## Crystals that contain selenium: minimum direct gap, density and volume per atom

This table contains calculated values of minimum direct gap, density and volume per atom for 13 crystals that contain selenium. The calculations used r2SCAN and were carried out in VASP 6.6.1.

| crystal | structure | minimum direct gap (eV) | density (g/cm³) | volume per atom (Å³) |
|---|---|---|---|---|
| Mg4CdSe3S2 | I-4m2 | 2.6 | 3.37 | 25.185 |
| Pb4Se3S | Pm-3m | 0.5 | 7.90 | 28.859 |
| Ag2Se | Cmcm | 0.9 | 7.12 | 22.905 |
| Zr3HfSe8 | C222 | 0.3 | 5.58 | 26.858 |
| Ba2SrSeO6 | Fm-3m | 3.3 | 6.05 | 14.750 |
| Mg3CdTe2Se2 | Pmmm | 0.8 | 5.16 | 24.067 |
| K2Sn2Se5 | C2/c | 1.5 | 4.28 | 30.612 |
| Ba2HfSe4 | I4/mmm | 1.0 | 5.86 | 31.141 |
| ZrTiSe4 | P-4m2 | 0.3 | 5.51 | 22.839 |
| LiPSe2 | C2/m | 0.2 | 3.75 | 21.687 |
| Pb6SeS5 | P-3m1 | 0.7 | 7.57 | 27.112 |
| TlAg3Se2 | C2/m | 0.7 | 7.93 | 23.940 |
| KTcSe4 | I4_1/a | 0.3 | 3.88 | 32.343 |

Density ranges from 3.37 g/cm³ for Mg4CdSe3S2 to 7.93 g/cm³ for TlAg3Se2. Minimum direct gap and density do not follow each other in any evident way here.